Table of point defects in crystals that contain copper with their density of states near the Fermi level and defect formation energy

Here we compare 20 point defects in crystals that contain copper by their density of states near the Fermi level and defect formation energy. All values come from calculations with PBEsol in VASP.

<table>
<tr><th>crystal</th><th>crystal structure</th><th>defect</th><th>DOS within 0.4 eV of the Fermi level (states/eV per atom)</th><th>defect formation energy (eV)</th></tr>
<tr><td>Cu6GeSn</td><td>Pmm2</td><td>Cu vacancy (site 4 of 4), cell of 31 atoms</td><td>0.28</td><td>0.5</td></tr>
<tr><td>Cu3Au5</td><td>I4/mmm</td><td>Au-on-Cu antisite (next to 8 Au and 4 Cu), cell of 32 atoms</td><td>0.28</td><td>-0.1</td></tr>
<tr><td>Al2Cu</td><td>antifluorite</td><td>C interstitial, cell of 25 atoms</td><td>0.30</td><td>2.9</td></tr>
<tr><td>Cu3Au</td><td>Cu3Au type</td><td>Au vacancy, cell of 31 atoms</td><td>0.30</td><td>1.6</td></tr>
<tr><td>BaCu4As2</td><td>R-3m</td><td>As vacancy, cell of 27 atoms</td><td>0.33</td><td>1.9</td></tr>
<tr><td>AlCuTe2</td><td>P-3m1</td><td>Cu vacancy, cell of 35 atoms</td><td>0.34</td><td>-0.3</td></tr>
<tr><td>ScCuSi</td><td>P-62m</td><td>Cu-on-Si antisite (next to 3 Cu and 6 Sc), cell of 27 atoms</td><td>0.38</td><td>2.1</td></tr>
<tr><td>Zn2NiCu</td><td>Pmmm</td><td>Zn vacancy, cell of 31 atoms</td><td>0.38</td><td>1.6</td></tr>
<tr><td>Al4CuIr</td><td>I422</td><td>Cu-on-Ir antisite, cell of 24 atoms</td><td>0.39</td><td>1.6</td></tr>
<tr><td>Al5Cu</td><td>Cmmm</td><td>Al vacancy (site 3 of 3), cell of 35 atoms</td><td>0.40</td><td>0.8</td></tr>
<tr><td>Al4Cu</td><td>Immm</td><td>Cu vacancy, cell of 34 atoms</td><td>0.41</td><td>0.8</td></tr>
<tr><td>AlCuIr</td><td>Pmmm</td><td>Al vacancy, cell of 23 atoms</td><td>0.43</td><td>3.5</td></tr>
<tr><td>TiAl2Cu</td><td>P4/mmm</td><td>Al-on-Ti antisite, cell of 32 atoms</td><td>0.43</td><td>0.4</td></tr>
<tr><td>La2CoCuO6</td><td>R-3</td><td>O interstitial, cell of 41 atoms</td><td>0.54</td><td>1.7</td></tr>
<tr><td>LaCu5</td><td>P6/mmm</td><td>Cu interstitial, cell of 37 atoms</td><td>0.55</td><td>1.5</td></tr>
<tr><td>ZnCuS2</td><td>P3m1</td><td>Cu-on-Zn antisite, +2% biaxial strain in the (0001) plane, cell of 36 atoms</td><td>0.57</td><td>1.3</td></tr>
<tr><td>FeCu2Se2S</td><td>P3m1</td><td>Cu vacancy (next to 3 S), cell of 35 atoms</td><td>0.57</td><td>1.0</td></tr>
<tr><td>In2CuO4</td><td>spinel</td><td>In vacancy, cell of 27 atoms</td><td>0.58</td><td>6.1</td></tr>
<tr><td>Cu6PtRh</td><td>P-6m2</td><td>Cu vacancy (site 2 of 2), cell of 23 atoms</td><td>0.63</td><td>1.4</td></tr>
<tr><td>CoCu5</td><td>R-3m</td><td>Cu-on-Co antisite, cell of 24 atoms</td><td>0.68</td><td>2.6</td></tr>
</table>

The defect formation energy does not follow the density of states near the Fermi level in any clear way here. Compare the Cu-on-Zn antisite in ZnCuS2 and the In vacancy in In2CuO4: the density of states near the Fermi level is 0.57 states/eV per atom and 0.58 states/eV per atom, nearly equal, while the defect formation energy is 1.3 eV and 6.1 eV. The lowest defect formation energy belongs to the Cu vacancy in AlCuTe2 (-0.3 eV), the highest defect formation energy to the In vacancy in In2CuO4 (6.1 eV). The calculations treat the defects as neutral and take the pure elements as the source and sink of exchanged atoms.